# Hydrogen interstitials and their computed defect formation energy and maximum shift of a host atom

We computed defect formation energy and maximum shift of a host atom with r2SCAN+D4 in the unnamed code for 6 hydrogen interstitials, and the table gives the results.

<table>
<tr><th>crystal</th><th>crystal structure</th><th>defect</th><th>defect formation energy (eV)</th><th>max. shift of a host atom (Å)</th></tr>
<tr><td>Al</td><td>P6_3/mmc</td><td>H interstitial, cell of 49 atoms</td><td>0.8</td><td>0.15</td></tr>
<tr><td>Al2S3</td><td>R-3c</td><td>H interstitial, cell of 41 atoms</td><td>2.5</td><td>0.17</td></tr>
<tr><td>CaTl</td><td>CsCl type</td><td>H interstitial, cell of 33 atoms</td><td>0.3</td><td>0.29</td></tr>
<tr><td>Cu2AgAsS4</td><td>I-42m</td><td>H interstitial, cell of 41 atoms</td><td>0.9</td><td>0.83</td></tr>
<tr><td>Al4PN3</td><td>P-43m</td><td>H interstitial, cell of 65 atoms</td><td>0.1</td><td>0.85</td></tr>
<tr><td>Ag2O</td><td>Pn-3m</td><td>H interstitial, cell of 25 atoms</td><td>−0.1</td><td>0.92</td></tr>
</table>

The highest defect formation energy in the table belongs to the H interstitial in Al2S3 (2.5 eV), the lowest to the H interstitial in Ag2O (−0.1 eV). There is a clear tendency in the table for a higher defect formation energy to come with a smaller maximum shift of a host atom. Look at the H interstitial in Al2S3 and the H interstitial in Al to see that the rule is not strict: the H interstitial in Al2S3 has a higher defect formation energy (2.5 eV against 0.8 eV), but a larger maximum shift of a host atom (0.17 Å against 0.15 Å). The defects are neutral, and their energies are for atoms exchanged with the pure elements.